### Results for point defects in crystals that contain gallium: distance to the site's neighbours and change in volume per atom

For 10 point defects in crystals that contain gallium, the distance to the site's neighbours and change in volume per atom were calculated with MACE-MPA-0 using MACE. The results are collected in the following table.

```
crystal     crystal structure                                           defect  mean distance to neighbours (Å)  change in volume (%)
Ga3InN4                    Pm                                         8.33% Si                           1.8048                -1.186
Ga2SbAs                  P3m1                       Zn-doped, cell of 36 atoms                           2.5704                -0.343
GaAs                    I-4m2  12.5% Si, −2% biaxial strain in the (001) plane                           2.4332                -1.145
Al2Ga4P3N3               P3m1                       Si-doped, cell of 36 atoms                           1.7841                -0.506
AlGa5N6                  P31m                                          16.7% C                           1.9688                 1.355
SrGa2H2                 P-3m1                       Zr-doped, cell of 40 atoms                           2.2402                -2.957
Mn3Ga                   Fm-3m                       Ti-doped, cell of 32 atoms                           2.5927                 0.897
GaAlP2                    R3m                       Ge-doped, cell of 28 atoms                           2.4049                 0.181
GaN                  wurtzite                       Cd-doped, cell of 36 atoms                           2.1939                 2.175
AlGaSbAs                  R3m                       Zn-doped, cell of 28 atoms                           2.5734                 0.138
```

In this table, the distance to the site's neighbours shows no clear dependence on the change in volume per atom. For the 4 crystals that contain nitrogen, the distance to the site's neighbours averages 1.9379 Å. The corresponding figure for the other crystals is 2.4691 Å.